The distance to the site's neighbours and change in volume per atom of point defects in crystals that contain magnesium

What follows is a table of 6 point defects in crystals that contain magnesium with their distance to the site's neighbours and change in volume per atom, each value calculated with SCAN in VASP 6.6.1.

```
crystal	crystal structure	defect	mean distance to neighbours (Å)	change in volume (%)
Mg7ZnO8	P2/m	14.3% Li	2.129	-1.26
Mg2Sn	antifluorite	Al-doped, cell of 24 atoms	2.831	-0.66
Mg2Si	antifluorite	As-doped, cell of 24 atoms	2.810	0.01
MgAlGaO4	R3m	25% N	2.035	3.59
Mg2ZnCdO4	P4mm	Sb-doped, cell of 32 atoms	2.289	4.02
MgZn2CdO4	R3m	25% P	2.493	10.44
```

The largest change in volume per atom belongs to MgZn2CdO4 with 25% P and the smallest change in volume per atom belongs to Mg7ZnO8 with 14.3% Li, with values of 10.44 % and -1.26 %. Sorting the table by distance to the site's neighbours does not bring the change in volume per atom into any recognisable order.